The following table gives calculated values for the band gap and volume per atom of 16 crystals that contain oxygen. All values come from r2SCAN calculations performed in VASP.

```
crystal           structure  band gap (eV)  volume per atom (Å³)
YTaO4                  C2/c           4.60                 12.30
GaCd4AgO6              P2/m           0.00                 12.61
Y2O3                  Pn-3m           0.00                 15.05
ScIn3O6                  R3           2.75                 12.57
HfWO5                    C2           2.84                 12.19
CeGaO3     cubic perovskite           0.82                 11.55
Ba2HfRuO6            P4/mmm           0.00                 13.71
Y2GaInO6                 R3           3.47                 12.84
Ba4TiRuO8              Cmmm           0.27                 15.42
GaFeO3                  R3c           1.11                  9.97
Hf3GeO8               Pm-3m           0.00                 10.30
SiPbO4                  I-4           2.31                 17.93
WMo3O8                 P2/m           0.00                 11.00
Ag2O3                 Pn-3m           0.00                 12.66
Ba2ZnTeO6             Fm-3m           1.53                 13.52
MgCdPb2O4              P4mm           1.40                 16.55
```

In these data the volume per atom shows no consistent dependence on the band gap. Among the crystals in the table, SiPbO4 has the largest volume per atom, at 17.93 Å³, while GaFeO3 has the smallest, at 9.97 Å³.